**Table: minimum direct gaps for crystals that contain oxygen**

In this table you will find 9 crystals that contain oxygen. I computed their minimum direct gaps with PBEsol, running VASP 6.6.1. The column with the mean atomic mass needs no calculation, since the formula already fixes it.

| crystal | structure | mean atomic mass (u) | minimum direct gap (eV) |
|---|---|---|---|
| BaPO3 | P2_1/c | 43.26 | 5.2 |
| ZnSiO3 | Ibam | 28.29 | 3.6 |
| ScAl2InO6 | P2_1/c | 30.97 | 2.6 |
| Ti2GeSnO6 | Fm-3m | 38.31 | 1.3 |
| CaCdO2 | P4/mmm | 46.12 | 1.1 |
| GaAgO2 | R3m | 52.40 | 1.1 |
| AlAgO2 | Pna2_1 | 41.71 | 1.0 |
| ZnSnO2 | Pmmn | 54.02 | 0.8 |
| Cu8SO3 | P-42m | 49.04 | 0.7 |

If we sort the table by minimum direct gap, Cu8SO3 comes at one end with 0.7 eV and BaPO3 at the other with 5.2 eV. As a rough rule, the larger the minimum direct gap, the lower the mean atomic mass, with some exceptions. I would point to BaPO3 and ScAl2InO6 as a case that goes against this. Although BaPO3 has the larger minimum direct gap (5.2 eV, compared with 2.6 eV), its mean atomic mass (43.26 u) is higher than that of ScAl2InO6 (30.97 u).